Change in volume per atom and distance to the site's neighbours of point defects in crystals that contain germanium

The change in volume per atom and distance to the site's neighbours of 6 point defects in crystals that contain germanium were calculated with SCAN in GPAW 26.7.0 and are tabulated below.

| crystal | crystal structure | defect | change in volume (%) | mean distance to neighbours (Å) |
|---|---|---|---|---|
| GePb | zinc blende | 25% Bi | 3.07 | 2.7908 |
| BaGe5 | Imma | 10% As | 1.32 | 2.6447 |
| Si3Ge3Sn2 | P3m1 | Bi-doped, cell of 32 atoms | 1.16 | 2.6800 |
| CdGeN2 | P3m1 | 25% C | 0.64 | 1.8814 |
| SiGe | zinc blende | C-doped, cell of 32 atoms | -3.17 | 2.0869 |
| Ge | diamond | 6.25% N | -5.66 | 2.1909 |

Crystals with a larger change in volume per atom generally have a larger distance to the site's neighbours. CdGeN2 with 25% C departs from this: its change in volume per atom is larger than that of Ge with 6.25% N (0.64 % against -5.66 %), yet its distance to the site's neighbours is smaller (1.8814 Å against 2.1909 Å).